## Crystals of space group P1: band gap and volume per atom

Calculations with r2SCAN in VASP supply the band gap and volume per atom of 12 crystals of space group P1, which the following table sets side by side. We take the mean atomic mass straight from each formula rather than from the calculations.

```
crystal        mean atomic mass (u)  band gap (eV)  volume per atom (Å³)
SiGeO4                           27          5.086                17.967
Al4Cu4Te3SeS4                    60          1.589                21.898
AlCuS2                           39          1.262                18.389
Hf2Sn2TeSe4S3                    95          1.089                32.526
ZrHf3Se8                        105          1.006                22.916
GaIn5As2P4                       76          0.784                25.597
Hf3TiSe8                        101          0.627                22.223
Pt8SeS7                         117          0.368                17.535
MgIn2SnAs4                       84          0.310                28.046
TaNb2W3                         153          0.000                16.843
Hg2GeSnSb3P                     124          0.000                30.634
In2CdSnAs3P                      90          0.000                27.749
```

The table shows an opposing tendency: a higher mean atomic mass usually goes with a smaller band gap. The trend does not hold for ZrHf3Se8 and MgIn2SnAs4. The mean atomic mass of ZrHf3Se8 (105 u) exceeds that of MgIn2SnAs4 (84 u), while the band gap of ZrHf3Se8 (1.006 eV) is larger than the 0.310 eV of MgIn2SnAs4. Whether every one of these crystals can be made is a question such calculations leave open. Some exist only on paper.